Longitudinal speed of sound, Young's modulus and transverse speed of sound of crystals of space group Pm from calculation

The table below lists the longitudinal speed of sound, Young's modulus and transverse speed of sound of 6 crystals of space group Pm, all of which were calculated with PET-OMAD-S in UPET. Whether every one of these crystals can be made is not something these calculations reveal, and some of them exist only on paper.

| crystal | longitudinal speed of sound (km/s) | Young's modulus (GPa) | transverse speed of sound (km/s) |
|---|---|---|---|
| AlIn5Sb4AsN | 3.670 | 53.79 | 1.89 |
| AlGaIn3Sb5 | 3.762 | 59.10 | 2.06 |
| Cd3Pt3Sn2 | 3.083 | 60.29 | 1.31 |
| BaSr3Br2N2 | 4.002 | 64.48 | 2.29 |
| Al2Ga2P3N | 6.685 | 123.97 | 3.72 |
| Ta2WCN2 | 6.062 | 424.83 | 3.40 |

- Within the table, Ta2WCN2 has the highest Young's modulus, at 424.83 GPa, while AlIn5Sb4AsN has the lowest, at 53.79 GPa.
- On the whole, the Young's modulus is higher where the longitudinal speed of sound is higher, even if not every pair of crystals follows this pattern.
- One pair that departs from this trend is AlIn5Sb4AsN and Cd3Pt3Sn2. Although the longitudinal speed of sound of AlIn5Sb4AsN is higher (3.670 km/s compared with 3.083 km/s), its Young's modulus of 53.79 GPa is lower than the 60.29 GPa found for Cd3Pt3Sn2.